Below are the density, maximum atomic spin moment and mean nearest-neighbour distance of 8 crystals of space group P4/mmm. They were calculated, not measured. The method was PBEsol, and the program was VASP 6.6.1.

| crystal | density (g/cm³) | max. spin moment of an atom (μB) | mean nearest-neighbour distance (Å) |
|---|---|---|---|
| Ce2TeS | 6.901 | 0.677 | 2.979 |
| TiIn2 | 6.463 | 0.361 | 2.866 |
| CoPd | 10.834 | 1.875 | 2.612 |
| Mn2GaCo4Si | 8.409 | 2.934 | 2.407 |
| Pr2MgSnO6 | 6.991 | 1.921 | 2.097 |
| NbCrCN | 7.162 | 2.314 | 2.095 |
| Fe2SnPbO6 | 8.069 | 2.706 | 2.055 |
| NaLaMn2O6 | 5.732 | 2.627 | 2.018 |

Where the mean nearest-neighbour distance is larger, the maximum atomic spin moment is mostly smaller. Compare Mn2GaCo4Si with NbCrCN. Mn2GaCo4Si has the larger mean nearest-neighbour distance of the two, 2.407 Å against 2.095 Å. Its maximum atomic spin moment is still larger, 2.934 μB against 2.314 μB. This pair is an exception. Sorted by maximum atomic spin moment, the table starts with TiIn2 at 0.361 μB. It ends with Mn2GaCo4Si at 2.934 μB.